We ran rev-vdW-DF2 calculations in Quantum ESPRESSO on 6 crystals of space group Amm2 that contain arsenic and collected their band gap, mean nearest-neighbour distance and lattice parameter b in the table below. The mean atomic mass column is taken from the formula, not from any of the runs.

```json
[
  {"crystal": "InBAsN", "band gap (eV)": 0.746, "mean nearest-neighbour distance (Å)": 1.7358, "b (Å)": 4.270, "mean atomic mass (u)": 54},
  {"crystal": "InB5As6", "band gap (eV)": 0.000, "mean nearest-neighbour distance (Å)": 2.0095, "b (Å)": 3.493, "mean atomic mass (u)": 52},
  {"crystal": "ScB5As6", "band gap (eV)": 0.000, "mean nearest-neighbour distance (Å)": 2.0477, "b (Å)": 3.426, "mean atomic mass (u)": 46},
  {"crystal": "AlB5As6", "band gap (eV)": 0.000, "mean nearest-neighbour distance (Å)": 1.9937, "b (Å)": 3.480, "mean atomic mass (u)": 44},
  {"crystal": "GaBAsN", "band gap (eV)": 1.447, "mean nearest-neighbour distance (Å)": 1.6854, "b (Å)": 3.993, "mean atomic mass (u)": 42},
  {"crystal": "AlBAsN", "band gap (eV)": 1.434, "mean nearest-neighbour distance (Å)": 1.6761, "b (Å)": 4.007, "mean atomic mass (u)": 32}
]
```

Crystals with a larger lattice parameter b tend to have a smaller mean nearest-neighbour distance, though this is a tendency and not a strict rule. Take InBAsN (lattice parameter b 4.270 Å, mean nearest-neighbour distance 1.7358 Å) and GaBAsN (lattice parameter b 3.993 Å, mean nearest-neighbour distance 1.6854 Å). The first has the larger lattice parameter b, but its mean nearest-neighbour distance is larger, which goes against the trend. Of all the entries, InBAsN has the largest lattice parameter b, at 4.270 Å, and ScB5As6 has the smallest, at 3.426 Å.